This table holds calculated volume per atom and density for 13 crystals that contain copper. The calculations used PBEsol as implemented in the unnamed code. Mean atomic mass is taken from the formula, not from the calculations.

| crystal | mean atomic mass (u) | volume per atom (Å³) | density (g/cm³) |
|---|---|---|---|
| CuAgSi4As6 (Cm) | 61.11 | 21.2 | 4.78 |
| CuPd3Sn2Bi2 (Pmm2) | 129.77 | 20.7 | 10.43 |
| In3Cu2Au2Sn (P3m1) | 123.03 | 20.0 | 10.20 |
| BaNiCu2 (R3m) | 80.78 | 19.9 | 6.75 |
| SrCuGe3 (Fmm2) | 73.81 | 19.5 | 6.29 |
| CuBiTeO (P4/nmm) | 104.03 | 19.0 | 9.08 |
| Ba2Cu3As2O2 (I4/mmm) | 71.90 | 17.7 | 6.73 |
| CuPtAsS2 (Cmc2_1) | 79.53 | 17.1 | 7.71 |
| Cu2Au (antifluorite) | 108.02 | 16.3 | 10.99 |
| CdCu2SnO4 (P-31m) | 52.78 | 13.8 | 6.36 |
| Cu3Ag (Cmmm) | 74.63 | 12.8 | 9.70 |
| NiCu4Sn (C2) | 71.93 | 12.7 | 9.42 |
| Al2CuB6 (R-3m) | 20.26 | 8.4 | 4.01 |

Where the mean atomic mass is higher, the density is usually higher too. BaNiCu2 has a higher mean atomic mass than NiCu4Sn (80.78 u against 71.93 u). Its density is nevertheless lower: 6.75 g/cm³ against 9.42 g/cm³. BaNiCu2 is the less dense of the two although its atoms are heavier. The reason is the volume per atom: 19.9 Å³ for BaNiCu2 against 12.7 Å³ for NiCu4Sn. Likewise, SrCuGe3 has a higher mean atomic mass than Ba2Cu3As2O2 (73.81 u, 71.90 u), and still its density of 6.29 g/cm³ is lower than the 6.73 g/cm³ found for Ba2Cu3As2O2. Why SrCuGe3 is less dense than Ba2Cu3As2O2 despite heavier atoms: they take up more room (19.5 Å³ per atom against 17.7 Å³). Al2CuB6 sits at the bottom in density with 4.01 g/cm³. Cu2Au sits at the top with 10.99 g/cm³. Although SrCuGe3 and Cu3Ag are close in mean atomic mass (73.81 u and 74.63 u), the density of SrCuGe3 is 6.29 g/cm³ and that of Cu3Ag is 9.70 g/cm³.